The following table covers 15 crystals that contain tin. Their maximum zone-centre phonon frequency without LO shift and bulk modulus are not measured values but results of PBE calculations that I carried out with the unnamed plane-wave code. The mean atomic mass in the table is not a result of the calculations but follows from the chemical formula.

```
crystal	mean atomic mass (u)	max. phonon at Γ, no LO shift (cm⁻¹)	bulk modulus (GPa)
SrHf2SnO6 (Pmm2)	66	727.1	126.5
CuAu5Sn6 (P-3m1)	147	197.9	75.2
ZnSnO3 (P2/c)	46	650.9	90.6
Si5SnC6 (P3m1)	28	915.3	191.8
Ge2Sn3O10 (Cmmm)	44	743.1	183.2
SnPb6Se7 (I4/mmm)	137	143.0	46.9
SiSnC2 (P6_3mc)	43	856.1	158.4
Mg4SiSn3N8 (P3m1)	37	910.4	121.0
Hf2Sn3O10 (Cmmm)	58	731.4	185.2
CuAuSn8 (C222)	121	144.9	51.5
Sn3Se2S (Immm)	91	163.0	50.1
SnPb2Te2Se (P-3m1)	145	132.1	41.7
BaSnTeO2 (P4/mmm)	83	212.1	60.1
Ni2AgSn (Heusler)	86	193.3	134.4
ZrSnS4 (Imma)	56	315.3	36.0
```

Where one crystal has a higher mean atomic mass than another, its maximum zone-centre phonon frequency without LO shift is in most cases lower. CuAu5Sn6 does not fit this tendency: its mean atomic mass is higher than that of CuAuSn8 (147 u against 121 u), yet its maximum zone-centre phonon frequency without LO shift is higher (197.9 cm⁻¹ against 144.9 cm⁻¹). Taking the 3 crystals that contain silicon as a group, I obtain a mean maximum zone-centre phonon frequency without LO shift of 893.9 cm⁻¹, against 362.8 cm⁻¹ for all other entries.